## Computed density and volume per atom for crystals that contain indium

The table lists the density and volume per atom of 16 crystals that contain indium, calculated with PBE in the unnamed plane-wave code.

| crystal | structure | density (g/cm³) | volume per atom (Å³) |
|---|---|---|---|
| In4Ru | I4/m | 8.76 | 21.24 |
| In3AuPt | P4mm | 8.48 | 28.86 |
| In3As | Cu3Au type | 6.73 | 25.88 |
| In2Sb3O | P-4m2 | 6.42 | 26.32 |
| In2P | P6/mmm | 6.03 | 23.94 |
| InO2 | cubic Laves | 6.01 | 13.52 |
| InSe2 | cubic Laves | 5.94 | 25.42 |
| InB2As3 | P4/mmm | 5.85 | 17.10 |
| AgInTe2 | chalcopyrite | 5.66 | 35.06 |
| In4Sb | Pm-3m | 5.55 | 34.77 |
| In3Cl | P6_3/mmc | 5.50 | 28.70 |
| AlIn2Sb3 | P4/mmm | 5.36 | 32.14 |
| In2SiH2 | P4/mmm | 4.86 | 17.76 |
| InBS3 | R-3c | 4.51 | 16.33 |
| Al5InAs6 | P3m1 | 3.96 | 24.43 |
| Cs3In | I4/mmm | 3.30 | 64.61 |

For volume per atom, the extremes were Cs3In at 64.61 Å³ and InO2 at 13.52 Å³. No clear relation between density and volume per atom showed up in this table. We took density as mean atomic mass over volume per atom, in u/Å³, and converted to g/cm³ with a factor of 1.6605.